For 7 crystals of space group R3c, I calculated maximum instantaneous d-shell moment and maximum lasting d-shell moment with PBEsol+DMFT in w2dynamics, and the table collects them. Structures came from an earlier relaxation with PBEsol. DMFT describes the paramagnet at 600 K. Keep in mind that the mean atomic mass is simply worked out from the formula.

```
crystal  mean atomic mass (u)  max. instantaneous moment of a d shell (μB)  max. lasting moment of a d shell (μB)
CrBiO3                     62                                        3.035                                  2.894
FeSbO3                     45                                        4.734                                  4.708
ScCrO3                     29                                        3.030                                  2.876
CrSbO3                     44                                        3.033                                  2.894
RuSbO3                     54                                        1.348                                  0.209
AlFeO3                     26                                        4.746                                  4.721
TiCrO3                     30                                        2.512                                  2.211
```

In general, a larger maximum lasting d-shell moment comes with a larger maximum instantaneous d-shell moment in this table. The largest maximum instantaneous d-shell moment in the table belongs to AlFeO3 at 4.746 μB, and the smallest to RuSbO3 at 1.348 μB.